### Elemental crystals: elastic constant C33, Debye temperature, elastic constant C13 and mean nearest-neighbour distance

Below are 12 elemental crystals with their elastic constant C33, Debye temperature, elastic constant C13 and mean nearest-neighbour distance. All values are calculated: MEAM, run in LAMMPS 22 Jul 2025.

```
crystal,structure,C33 (GPa),elastic Debye temperature (K),C13 (GPa),mean nearest-neighbour distance (Å)
Y,hcp,75,235.22,28.27,3.568
Zr,P6/mmm,166,236.59,49.26,3.001
Pt,hcp,382,254.36,230.16,2.760
Pd,P6_3/mmc,290,284.59,144.04,2.745
Pd,hcp,287,287.52,139.80,2.741
Li,hcp,34,377.21,6.34,3.108
Li,R-3m,31,380.46,6.39,3.108
Mg,R-3m,70,381.90,20.85,3.193
Mg,hcp,70,383.42,21.24,3.191
Al,hcp,125,451.38,49.89,2.832
Si,P6_3/mmc,596,737.05,-38.46,2.349
C,P6_3/mmc,1327,1701.33,44.27,1.520
```

Y has the largest mean nearest-neighbour distance in the table, 3.568 Å. C has the smallest, 1.520 Å. Where the mean nearest-neighbour distance is larger, the elastic constant C33 is mostly lower. One exception: Y has a larger mean nearest-neighbour distance than Li (R-3m), 3.568 Å against 3.108 Å, but its elastic constant C33 is higher, 75 GPa against 31 GPa.